We calculated the band gap and effective electron mass for 7 crystals of space group R3 using revPBE in VASP, and the results are gathered in the table. Structures were relaxed with PBEsol first, and the properties were then calculated on those fixed structures with a different method. No calculation is behind the mean atomic mass. It is fixed by the composition given in the formula.

```
crystal    mean atomic mass (u)  band gap (eV)  electron mass (mₑ)
Ga7As3P4                  59.77          1.372               0.084
AlGaIn2O6                 42.23          2.314               0.238
AlGa2InO6                 37.72          2.804               0.256
HfZn2PbO6                 61.24          1.609               0.290
HfZn2GeO6                 47.79          3.140               0.311
HfZn2SiO6                 43.33          3.576               0.360
Sc2GaInO6                 37.04          3.463               0.402
```

As a rough rule in this set, the larger the band gap, the larger the effective electron mass, with some pairs breaking the pattern. There are exceptions, AlGaIn2O6 among them. Its band gap (2.314 eV) is larger than that of HfZn2PbO6 (1.609 eV), while its effective electron mass (0.238 mₑ) is smaller than that of HfZn2PbO6 (0.290 mₑ). The effective electron mass spans a range from 0.084 mₑ for Ga7As3P4 up to 0.402 mₑ for Sc2GaInO6, which mark the smallest and largest values in the set.

As a rule, measured band gaps are larger than those obtained with revPBE. Calculations of this kind do not tell whether all of these crystals can be made, and some of them exist only on paper.